## Calculated density and volume per atom for crystals that contain hafnium

In the following table, 14 crystals that contain hafnium are compared by their density and volume per atom. These values come from calculations with PET-OMAD-S in UPET. The mean atomic mass does not come from the calculations, since it is fixed by the chemical formula.

```
crystal      structure  density (g/cm³)  mean atomic mass (u)  volume per atom (Å³)
HfTi2MoSi4        Pmmm            6.704                    60                 14.94
HfTiMo2CN3        P3m1            9.512                    59                 10.31
Hf2Ir           I4/mcm           15.763                   183                 19.28
Hf2CoNi3Si4         Cm            8.868                    70                 13.19
Ba2HfTiO6         P4mm            7.312                    60                 13.56
Hf3MoN2           Imm2           12.792                   110                 14.27
HfCu2           I4/mmm           11.577                   102                 14.61
Zr2HfNb2N5        I4mm            9.150                    62                 11.19
HfNbSi2O8           P2            5.881                    38                 10.72
MgHf2B6           R-3m            8.516                    50                  9.67
HfTiC2            R-3m            9.372                    63                 11.09
HfTi              R-3m            9.772                   113                 19.23
HfGeSn2N4           Cm            7.439                    68                 15.20
Hf4Ti2CN5        P-3m1           11.373                    74                 10.85
```

Hf2Ir has the largest volume per atom in the table (19.28 Å³), while the smallest volume per atom belongs to MgHf2B6 (9.67 Å³). When the crystals are compared, those with a larger volume per atom usually also show a higher mean atomic mass, though there may be exceptions. HfTi2MoSi4 departs from this tendency: its volume per atom is larger than that of Hf4Ti2CN5 (14.94 Å³ against 10.85 Å³), yet its mean atomic mass is lower (60 u against 74 u). The mean atomic mass of Hf2Ir is 183 u and that of HfTi is 113 u, a clear difference, even though their volume per atom is nearly the same (19.28 Å³ and 19.23 Å³). The mean volume per atom is 10.75 Å³ for the 3 crystals that contain carbon and 14.17 Å³ for the others.